# Calculated distance to the site's neighbours and change in volume per atom of point defects in crystals that contain aluminium

For 11 point defects in crystals that contain aluminium, the distance to the site's neighbours and change in volume per atom given here were calculated with PET-OMAD-S, using UPET.

```
crystal      crystal structure                                                               defect  mean distance to neighbours (Å)  change in volume (%)
Al3Ni2Pt                  Cmmm                                                             16.7% Ga                             2.72                   0.2
TaAl3                   I4/mmm                                                             6.67% Zn                             2.80                  -0.3
TaAl5                   P6_322                                                               10% Hg                             2.89                   4.2
Al6As                     R-3m                                                             2.08% Ge                             2.61                  -0.1
AlAs                    Cmc2_1  Sn-doped, −1% biaxial strain in the (10-10) plane, cell of 32 atoms                             2.60                   0.7
Al4Sb3P                     Cm                                                             8.33% Te                             2.73                   0.0
Ti3Nb3Al2C4               P3m1                                                             12.5% Hg                             3.01                   0.8
AlGaAu                   I-4m2  Si-doped, +4.5% biaxial strain in the (001) plane, cell of 24 atoms                             2.87                  -0.5
AlIn3N4                     Pm                                           Ge-doped, cell of 32 atoms                             1.92                   0.4
Al3NiCu                   P3m1                                                               25% Co                             2.52                  -0.2
Ti4AlInC2                P-6m2                                           Zn-doped, cell of 32 atoms                             2.97                  -0.2
```

Ti3Nb3Al2C4 with 12.5% Hg shows the largest distance to the site's neighbours in the table (3.01 Å), while the smallest belongs to Ge-doped AlIn3N4 (1.92 Å). The change in volume per atom does not follow the distance to the site's neighbours in any clear way here. Although their distances to the site's neighbours are close (2.89 Å for TaAl5 with 10% Hg, 2.87 Å for Si-doped AlGaAu), the changes in volume per atom of TaAl5 with 10% Hg and Si-doped AlGaAu differ clearly: 4.2 % against -0.5 %.